This table contains 11 crystals with the Heusler structure. Their minimum optical phonon frequency and formation energy were computed in GPAW with PBEsol. The mean atomic mass in the table is not a result of the calculations but follows from the formula.

\begin{tabular}{lrrr}
\hline
crystal & min. optical phonon at Γ (cm⁻¹) & mean atomic mass (u) & formation energy (eV/atom) \\
\hline
LiGa2Pd & 145.6 & 63.20 & -0.557 \\
CsNa2P & 81.3 & 52.47 & -0.187 \\
Co2PtGe & 121.0 & 96.39 & -0.043 \\
LiGa2Ni & 169.8 & 51.27 & -0.407 \\
VAlFe2 & 237.4 & 47.40 & -0.459 \\
LiGa2Pt & 136.6 & 85.37 & -0.640 \\
BeAgPt2 & 117.5 & 126.76 & -0.098 \\
CuHg2Bi & -43.4 & 168.43 & 0.327 \\
NbAlOs2 & 189.9 & 125.09 & -0.423 \\
VNi2Si & 142.4 & 49.10 & -0.412 \\
LiAg2Sb & 82.0 & 86.11 & -0.206 \\
\hline
\end{tabular}

The highest minimum optical phonon frequency in the table is found for VAlFe2 (237.4 cm⁻¹), the lowest for CuHg2Bi (−43.4 cm⁻¹). Crystals with a higher formation energy tend to have a lower minimum optical phonon frequency.

Against the trend, a higher formation energy is found for LiGa2Ni than for LiGa2Pt (−0.407 eV/atom and −0.640 eV/atom), whereas the minimum optical phonon frequency of LiGa2Ni is higher: 169.8 cm⁻¹, compared with 136.6 cm⁻¹. A deviation of the same kind is observed for Co2PtGe relative to CsNa2P. The formation energy of Co2PtGe is higher, at −0.043 eV/atom against −0.187 eV/atom, but a higher minimum optical phonon frequency is obtained for it (121.0 cm⁻¹ against 81.3 cm⁻¹). A steady fall of the minimum optical phonon frequency is found down the group in the series LiGa2Ni 169.8 cm⁻¹, LiGa2Pd 145.6 cm⁻¹, LiGa2Pt 136.6 cm⁻¹.

The phonon frequencies are tabulated with imaginary frequencies given a negative sign. An imaginary frequency signals that the structure, as set up, is not stable.